For 14 crystals of space group Amm2 that contain nitrogen, the formation energy and band gap were calculated at the rev-vdW-DF2 level using Quantum ESPRESSO. The results are collected in the following table. The mean atomic mass follows from the formula alone and is not computed.

| crystal | formation energy (eV/atom) | band gap (eV) | mean atomic mass (u) |
|---|---|---|---|
| Ga2PN | 0.05 | 0.0 | 46 |
| Al3B3SbN5 | −0.40 | 0.0 | 25 |
| AlB7N8 | −1.16 | 3.0 | 13 |
| Al3B3PN5 | −0.62 | 0.0 | 18 |
| GaBAsN | −0.24 | 1.4 | 42 |
| InBAsN | −0.08 | 0.7 | 54 |
| InB2N3 | −0.40 | 0.2 | 30 |
| Ga2BN3 | −0.53 | 2.3 | 32 |
| Al2B4SbN5 | −0.43 | 0.0 | 24 |
| GaB2N3 | −0.89 | 3.2 | 22 |
| CuAgGe4N6 | 0.78 | 0.0 | 45 |
| B7SbN8 | −0.68 | 0.0 | 19 |
| AlB2N3 | −1.02 | 3.0 | 15 |
| B2SbN3 | −0.26 | 0.0 | 31 |

Reading down the formation energy column, the highest value is that of CuAgGe4N6, 0.78 eV/atom, and the lowest value is that of AlB7N8, −1.16 eV/atom. In general, the higher the formation energy, the higher the mean atomic mass, although the trend is not strict.

The trend does not hold for every pair. Al3B3SbN5 has the higher formation energy (−0.40 eV/atom against −0.53 eV/atom), yet its mean atomic mass is lower than that of Ga2BN3 (25 u against 32 u). Of the crystals in the table, 5 contain aluminium. Their mean formation energy is −0.73 eV/atom, against −0.25 eV/atom for the others. The calculations leave open whether each of these crystals can be made. Some exist only on paper.